Calculated lattice parameters a in crystals with the rock-salt structure

Calculations with RPBE+D4 in VASP 6.6.1 gave lattice parameters a for 12 crystals with the rock-salt structure. The table collects the results. No calculation enters the mean atomic mass. It is fixed by the composition.

| crystal | mean atomic mass (u) | a (Å) |
|---|---|---|
| HgTe | 164.1 | 6.01 |
| CsI | 129.9 | 7.92 |
| WGe | 128.2 | 5.11 |
| YSb | 105.3 | 6.13 |
| SnSe | 98.8 | 5.95 |
| HfC | 95.3 | 4.62 |
| InAs | 94.9 | 5.65 |
| BaO | 76.7 | 5.61 |
| InP | 72.9 | 5.45 |
| NiO | 37.3 | 4.23 |
| FeO | 35.9 | 4.29 |
| TiC | 29.9 | 4.30 |

The mean atomic mass and the lattice parameter a tend to rise together in this table. One exception is WGe. Its mean atomic mass of 128.2 u exceeds the 94.9 u of InAs. Its lattice parameter a, 5.11 Å, is nevertheless smaller than the 5.65 Å of InAs. The lattice parameter a ranges from 4.23 Å for NiO to 7.92 Å for CsI. Averaged over the 3 crystals that contain oxygen, the lattice parameter a is 4.71 Å. Averaged over the others, it is 5.68 Å.